Calculated values of effective electron mass and band gap are given below for 8 crystals that contain strontium. All were obtained with LDA in FLEUR. The geometries were taken from an earlier relaxation with PBE.

\begin{tabular}{lrrr}
\hline
crystal & structure & electron mass (mₑ) & band gap (eV) \\
\hline
SrSnO3 & cubic perovskite & 0.2 & 0.8 \\
Sr4P2O & I4/mmm & 0.3 & 1.1 \\
Sr2TiPbO6 & Fm-3m & 0.4 & 1.6 \\
SrTiO3 & cubic perovskite & 0.6 & 1.7 \\
BaSr3S4 & Pm-3m & 0.4 & 2.2 \\
SrO & rock salt & 0.5 & 3.2 \\
SrHfO3 & cubic perovskite & 0.5 & 3.6 \\
BaSrF4 & R-3m & 0.5 & 6.2 \\
\hline
\end{tabular}

Crystals with a larger band gap tend to have a larger effective electron mass as well, though not without exceptions. An exception is seen for SrO and SrTiO3: SrO has the larger band gap of the two (3.2 eV against 1.7 eV), yet its effective electron mass is smaller (0.5 mₑ against 0.6 mₑ). At the ends of the range of the band gap stand BaSrF4 (6.2 eV) and SrSnO3 (0.8 eV).